## Elemental crystals: shortest interatomic distance, density and volume per atom

For each of 8 elemental crystals, shortest interatomic distance, density and volume per atom are given. These were obtained with PBE+D3(BJ), run in the unnamed plane-wave code.

| crystal | structure | shortest distance (Å) | density (g/cm³) | volume per atom (Å³) |
|---|---|---|---|---|
| Sb | R-3m | 2.934 | 6.8 | 29.76 |
| Ge | diamond | 2.468 | 5.2 | 23.15 |
| P | black phosphorus | 2.227 | 2.9 | 17.63 |
| As | R-3m | 2.535 | 6.0 | 20.89 |
| C | graphite | 1.423 | 2.2 | 8.85 |
| Ga | Fmmm | 2.671 | 6.4 | 18.18 |
| Bi | R-3m | 3.093 | 10.0 | 34.57 |
| P | Cmce | 2.228 | 2.9 | 17.59 |

Where the density is higher, the shortest interatomic distance is usually larger as well. The shortest interatomic distance ranges from 1.423 Å for C to 3.093 Å for Bi.